### On the defect formation energy and maximum shift of a host atom of point defects in crystals that contain carbon

The defect formation energy and maximum shift of a host atom of 10 point defects in crystals that contain carbon were calculated with SevenNet-l3i5 by means of SevenNet. The values are reported in the table below.

| crystal | crystal structure | defect | defect formation energy (eV) | max. shift of a host atom (Å) |
|---|---|---|---|---|
| TiV3Al2C2 | P3m1 | Al-on-Ti antisite, cell of 32 atoms | 1.53 | 0.03 |
| Al4C3 | R-3m | C vacancy (6-fold site), −1.5% biaxial strain in the (0001) plane, cell of 27 atoms | 2.41 | 0.08 |
| TiTaNbC3 | Pm | Ti vacancy (site 2 of 2), cell of 23 atoms | 6.07 | 0.08 |
| HfTa4C5 | C2/m | C vacancy (next to 6 Ta), cell of 29 atoms | 0.76 | 0.09 |
| Si3C2 | R-3m | F interstitial, cell of 41 atoms | 0.54 | 0.10 |
| Hf4Al2CN | P-3m1 | Hf vacancy (next to 3 C), cell of 31 atoms | 4.59 | 0.13 |
| WSiC2 | P3m1 | Si-on-W antisite (site 1 of 2), cell of 32 atoms | −0.81 | 0.24 |
| NbGaC2 | P6_3mc | Ga-on-Nb antisite, cell of 32 atoms | 1.79 | 0.30 |
| HfSiC2 | Cm | C vacancy (site 4 of 8), cell of 31 atoms | 0.69 | 0.55 |
| Sc3SnC | Pm-3m | Sc interstitial, cell of 36 atoms | 2.86 | 1.16 |

When the entries are compared, no systematic connection is found between the maximum shift of a host atom and the defect formation energy. The defect formation energy ranges from −0.81 eV for the Si-on-W antisite in WSiC2 to 6.07 eV for the Ti vacancy in TiTaNbC3. Of the crystals listed, 3 contain silicon. Their mean defect formation energy is 0.14 eV, against 2.86 eV for the others.

The defects are neutral, and their energies refer to atoms exchanged with the pure elements.